Below are calculated values of Fermi velocities for 6 crystals of space group P4/mmm. The calculations used LDA in GPAW. Structures were relaxed beforehand with PBE+D3(BJ). The mean atomic mass is given for reference. It follows from the formula alone.

```
crystal  mean Fermi velocity (×10⁵ m/s)  mean atomic mass (u)
CuBr2                              4.45                  74.5
AlCuO2                             1.82                  30.6
CoI2                               2.31                 104.2
CuScO2                             5.20                  35.1
AlAuO2                             2.18                  64.0
MnI2                               2.36                 102.9
```

The Fermi velocity and the mean atomic mass show no clear relation in this table. The Fermi velocity is highest for CuScO2, with 5.20 ×10⁵ m/s. It is lowest for AlCuO2, with 1.82 ×10⁵ m/s.